The table lists electron affinity, ionisation energy and band gap for 6 films that contain indium. We compute every value with BLYP, running VASP 6.6.1. We take the crystal structures as relaxed beforehand with PBEsol, and compute everything here on top of them.

| crystal | crystal structure | film | electron affinity (eV) | ionisation energy (eV) | band gap (eV) |
|---|---|---|---|---|---|
| InI(001) | Cmcm | 7.0 Å | 3.200 | 4.99 | 1.8 |
| Al2GaIn2P5(11-20) | R3m | 8.0 Å | 3.782 | 5.23 | 1.4 |
| AlInCdO4(11-20) | R3m | 8.3 Å | 4.423 | 5.75 | 1.3 |
| In2AsP(11-20) | P3m1 | 8.4 Å | 3.734 | 4.98 | 1.2 |
| InCu3O2(0001) | R-3m | 6.5 Å | 3.531 | 4.62 | 1.1 |
| GaInTe2(11-20) | R-3m | 4.2 Å | 4.452 | 4.95 | 0.5 |

The table shows a clear tendency. Crystals whose band gap is larger mostly have an ionisation energy that is higher too. Not every pair follows it. InI(001) has a band gap of 1.8 eV and AlInCdO4(11-20) one of 1.3 eV, but the ionisation energy of InI(001) is 4.99 eV, which is lower than the 5.75 eV of AlInCdO4(11-20). The ionisation energy runs from 4.62 eV for InCu3O2(0001) up to 5.75 eV for AlInCdO4(11-20).